Maximum gap near the Fermi level and defect formation energy in a set of point defects in crystals that contain magnesium

All of the numbers in the following table come from calculations with r2SCAN, run in the unnamed code. They give the maximum gap near the Fermi level and defect formation energy of 8 point defects in crystals that contain magnesium.

```
crystal      crystal structure                                                defect  max. gap near the Fermi level (eV)  defect formation energy (eV)
MgSn2Pb2Se5               Imm2  Se vacancy (next to 4 Pb and 2 Sn), cell of 29 atoms                                0.53                           2.2
Mg2ZnCdO4                 P3m1                     Zn interstitial, cell of 33 atoms                                0.69                           2.3
Mg2Zn5O7                   R3m     Zn-on-Mg antisite (site 1 of 2), cell of 42 atoms                                1.44                           2.4
MgCdSeS                   Pmm2                          Cd vacancy, cell of 31 atoms                                1.50                           4.2
MgZnSiO4                  Imma                   Si-on-Mg antisite, cell of 28 atoms                                1.82                           5.3
MgZnCd2S4                   Pm   S vacancy (next to 3 Cd and 1 Mg), cell of 31 atoms                                2.55                           2.6
Mg5Zn2O7                  C2/m   O vacancy (next to 4 Mg and 2 Zn), cell of 55 atoms                                2.86                           6.1
RbMgF3        cubic perovskite                          Rb vacancy, cell of 39 atoms                                8.25                           7.3
```

There is a clear trend between the maximum gap near the Fermi level and the defect formation energy. On the whole, the crystals with a larger maximum gap near the Fermi level also show a higher defect formation energy. An exception can be found in the S vacancy in MgZnCd2S4 and the Cd vacancy in MgCdSeS. With 2.55 eV, the S vacancy in MgZnCd2S4 has a larger maximum gap near the Fermi level than the Cd vacancy in MgCdSeS with 1.50 eV, yet its defect formation energy (2.6 eV) is lower than the defect formation energy of the Cd vacancy in MgCdSeS (4.2 eV). Of all the crystals listed, the Rb vacancy in RbMgF3 has the highest defect formation energy (7.3 eV) and the Se vacancy in MgSn2Pb2Se5 the lowest (2.2 eV).

We treat every defect as neutral, and the energies assume that atoms are exchanged with the pure elements.